Crystals that contain silicon and their calculated formation energy and minimum direct gap

Calculated formation energy and minimum direct gap for 6 crystals that contain silicon are given in the table. The calculations used PBE as implemented in Quantum ESPRESSO 7.5.

```
crystal    structure  formation energy (eV/atom)  minimum direct gap (eV)
MgSiSb2        I-42d                      −0.048                      0.8
ZnSiO3          Ibam                      −2.231                      3.6
SiGeO4      P2_12_12                      −2.023                      3.0
Si3Ge7           R3m                       0.020                      0.4
ZrSiO4          R-3m                      −2.854                      3.9
ZrSiSn2O8       C2/m                      −2.218                      2.2
```

The largest minimum direct gap in the table belongs to ZrSiO4 (3.9 eV), and the smallest to Si3Ge7 (0.4 eV). The formation energy and the minimum direct gap broadly move in opposite directions. Crystals with a higher formation energy mostly have a smaller minimum direct gap. This does not hold for SiGeO4 and ZrSiSn2O8. Although the formation energy of SiGeO4 is higher (−2.023 eV/atom compared with −2.218 eV/atom), its minimum direct gap is larger (3.0 eV compared with 2.2 eV).